Density of states near the Fermi level, basal-plane Drude plasma energy and product of resistivity and mean free path of crystals that contain zirconium

The density of states near the Fermi level, basal-plane Drude plasma energy and product of resistivity and mean free path of 11 crystals that contain zirconium were calculated with r2SCAN in the unnamed plane-wave code and are listed below.

| crystal | DOS within 0.2 eV of the Fermi level (states/eV per atom) | basal-plane Drude plasma energy (eV) | resistivity × mean free path (×10⁻¹⁶ Ω m²) |
|---|---|---|---|
| ZrS (NiAs type) | 0.390 | 3.724 | 19.57 |
| ZrHfCN (P4/mmm) | 0.222 | 6.216 | 11.49 |
| MgZr3 (I4/mmm) | 0.780 | 2.321 | 29.75 |
| MgZr2Ti (P4/mmm) | 0.855 | 3.709 | 14.67 |
| Zr2Ni (I4/mcm) | 0.936 | 3.285 | 14.46 |
| ZrTiN2 (P-6m2) | 0.277 | 3.388 | 14.61 |
| ZrMo2CN2 (P3m1) | 0.480 | 5.650 | 9.94 |
| ZrMoC (I4_1md) | 0.525 | 2.800 | 19.56 |
| ZrNiGe (P6_3mc) | 0.248 | 1.759 | 60.11 |
| ZrHfC2 (R-3m) | 0.128 | 3.427 | 29.60 |
| ZrNi2Si2 (I4/mmm) | 0.548 | 4.673 | 9.65 |

Range of the density of states near the Fermi level: from 0.128 states/eV per atom for ZrHfC2 to 0.936 states/eV per atom for Zr2Ni. There is no clear relation between the product of resistivity and mean free path and the density of states near the Fermi level of these crystals. Average density of states near the Fermi level of the 4 crystals that contain carbon: 0.339 states/eV per atom. Of the others: 0.576 states/eV per atom. Zr2Ni and ZrTiN2: product of resistivity and mean free path 14.46 ×10⁻¹⁶ Ω m² and 14.61 ×10⁻¹⁶ Ω m², density of states near the Fermi level 0.936 states/eV per atom and 0.277 states/eV per atom. Almost equal in the one, clearly apart in the other.